The table below gives calculated values of the effective electron mass and electron affinity for 10 single layers. All calculations used PBEsol as implemented in GPAW.

| crystal | electron mass (mₑ) | electron affinity (eV) |
|---|---|---|
| ScSbTe3 | 0.266 | 4.87 |
| Sc2Te3 | 0.450 | 4.82 |
| As4SeS5 | 0.800 | 3.82 |
| InCl3 | 0.752 | 4.15 |
| Pb8Se5S3 | 0.127 | 3.17 |
| Sn2SeS3 | 0.348 | 5.28 |
| Hf2TiS6 | 0.503 | 5.59 |
| BiSb3Te4SeS | 0.095 | 4.38 |
| Ge2Bi2Te5 | 0.098 | 4.17 |
| BiSb3Te4Se2 | 0.093 | 4.43 |

Among the crystals listed, the largest electron affinity is found for Hf2TiS6, at 5.59 eV, while Pb8Se5S3 has the smallest, at 3.17 eV. In the present data, electron affinity and effective electron mass vary largely independently of each other. The electron affinity hardly distinguishes InCl3 (4.15 eV) from Ge2Bi2Te5 (4.17 eV), but the effective electron mass does, at 0.752 mₑ and 0.098 mₑ.